For 9 crystals that contain silicon, I calculated the volume per atom, bulk modulus and Debye temperature with PBE as implemented in the unnamed code. The results are collected in the following table.

| crystal | volume per atom (Å³) | bulk modulus (GPa) | elastic Debye temperature (K) |
|---|---|---|---|
| SiGeSnO6 (P1) | 15.2 | 31 | 308 |
| SiGe2SnO8 (Pm) | 10.0 | 211 | 702 |
| Si4Ge4SnC (Imm2) | 20.6 | 78 | 412 |
| HfTiSi2Ge2 (F222) | 16.2 | 125 | 461 |
| Zn2Cd2SiGeS8 (C2/m) | 20.4 | 70 | 292 |
| HfSiGeSnO8 (Cmm2) | 10.8 | 212 | 615 |
| ZrSi2 (Fddd) | 16.7 | 131 | 577 |
| NiSi (Pmmn) | 11.7 | 170 | 479 |
| SiSn3O8 (P2/m) | 11.4 | 192 | 577 |

The bulk modulus and the Debye temperature mostly rise together in this table: a higher bulk modulus usually goes with a higher Debye temperature. This does not hold for Zn2Cd2SiGeS8 and SiGeSnO6. Although the bulk modulus of Zn2Cd2SiGeS8 is higher (70 GPa compared with 31 GPa), its Debye temperature of 292 K is lower than the 308 K of SiGeSnO6. The lowest Debye temperature in this set is that of Zn2Cd2SiGeS8 (292 K), and the highest is that of SiGe2SnO8 (702 K). These calculations do not show whether all of these crystals can be made. Some of them exist only on paper.